### Computed Debye temperature, minimum optical phonon frequency and elastic constant C12 for a set of crystals of two elements

The table below collects the calculated Debye temperature, minimum optical phonon frequency and elastic constant C12 of 14 crystals of two elements, obtained with PBEsol in VASP 6.6.1.

<table>
<tr><th>crystal</th><th>structure</th><th>elastic Debye temperature (K)</th><th>min. optical phonon at Γ (cm⁻¹)</th><th>C12 (GPa)</th></tr>
<tr><td>NbNi3</td><td>I4/mmm</td><td>476.27</td><td>182</td><td>201.4</td></tr>
<tr><td>Ni4Re</td><td>I4/m</td><td>472.35</td><td>180</td><td>194.2</td></tr>
<tr><td>Zr3Pd5</td><td>P4/mmm</td><td>292.81</td><td>59</td><td>171.6</td></tr>
<tr><td>LuPt3</td><td>Cu3Au type</td><td>291.89</td><td>122</td><td>165.4</td></tr>
<tr><td>NbIr</td><td>P4/mmm</td><td>372.72</td><td>151</td><td>150.1</td></tr>
<tr><td>Ni3Sn</td><td>Cu3Au type</td><td>430.36</td><td>146</td><td>146.0</td></tr>
<tr><td>PtPb</td><td>NiAs type</td><td>181.66</td><td>74</td><td>96.0</td></tr>
<tr><td>AgO</td><td>P4_2/mmc</td><td>168.58</td><td>119</td><td>86.9</td></tr>
<tr><td>Ag2Sn</td><td>antifluorite</td><td>71.04</td><td>94</td><td>73.5</td></tr>
<tr><td>Zr5Se4</td><td>I4/m</td><td>291.89</td><td>87</td><td>62.2</td></tr>
<tr><td>CaSi2</td><td>I4_1/amd</td><td>441.87</td><td>115</td><td>51.5</td></tr>
<tr><td>CaIn3</td><td>Cu3Au type</td><td>219.11</td><td>77</td><td>31.3</td></tr>
<tr><td>Be2C</td><td>antifluorite</td><td>1682.59</td><td>653</td><td>18.9</td></tr>
<tr><td>AlH3</td><td>R-3c</td><td>898.04</td><td>287</td><td>-8.9</td></tr>
</table>

Crystals with a higher minimum optical phonon frequency mostly have a higher Debye temperature as well. For AgO, the minimum optical phonon frequency of 119 cm⁻¹ exceeds the 59 cm⁻¹ of Zr3Pd5, yet its Debye temperature is lower, 168.58 K against 292.81 K, contrary to the trend. Between Zr3Pd5 and Be2C lies the full spread in minimum optical phonon frequency, from 59 cm⁻¹ to 653 cm⁻¹.